## Point defects in crystals that contain strontium: gap between filled and empty levels and change in volume per atom

Here we collect the gap between filled and empty levels and change in volume per atom of 9 point defects in crystals that contain strontium. The values come from calculations with HSE06, run in VASP.

```json
[
  {"crystal": "Sr2TiO4", "crystal structure": "I4/mmm", "defect": "12.5% Se", "gap between filled and empty levels (eV)": 3.236, "change in volume (%)": 29.70},
  {"crystal": "Sr2TaAlO6", "crystal structure": "Fm-3m", "defect": "16.7% S", "gap between filled and empty levels (eV)": 5.130, "change in volume (%)": 29.52},
  {"crystal": "SrSnO3", "crystal structure": "Imma", "defect": "16.7% S", "gap between filled and empty levels (eV)": 2.231, "change in volume (%)": 12.20},
  {"crystal": "SrCu2O2", "crystal structure": "I4_1/amd", "defect": "12.5% Cd", "gap between filled and empty levels (eV)": 0.000, "change in volume (%)": 6.13},
  {"crystal": "SrO2", "crystal structure": "Cmcm", "defect": "25% Ba", "gap between filled and empty levels (eV)": 4.360, "change in volume (%)": 5.23},
  {"crystal": "Ba3SrTa2O9", "crystal structure": "P6_3/m", "defect": "Se-doped, cell of 30 atoms", "gap between filled and empty levels (eV)": 3.442, "change in volume (%)": 3.14},
  {"crystal": "SrCuAs", "crystal structure": "P6_3/mmc", "defect": "12.5% Sn", "gap between filled and empty levels (eV)": 0.000, "change in volume (%)": 2.80},
  {"crystal": "SrCuSeF", "crystal structure": "P4/nmm", "defect": "25% Na", "gap between filled and empty levels (eV)": 0.000, "change in volume (%)": -0.30},
  {"crystal": "SrSiO3", "crystal structure": "cubic perovskite", "defect": "Ca-doped, cell of 40 atoms", "gap between filled and empty levels (eV)": 4.884, "change in volume (%)": -0.83}
]
```

There is no clear trend between the change in volume per atom and the gap between filled and empty levels among these crystals. Crystals that contain copper number 3. On average their change in volume per atom is 2.88 %, against 13.16 % for the others. The change in volume per atom is largest for Sr2TiO4 with 12.5% Se, at 29.70 %. It is smallest for Ca-doped SrSiO3, at -0.83 %.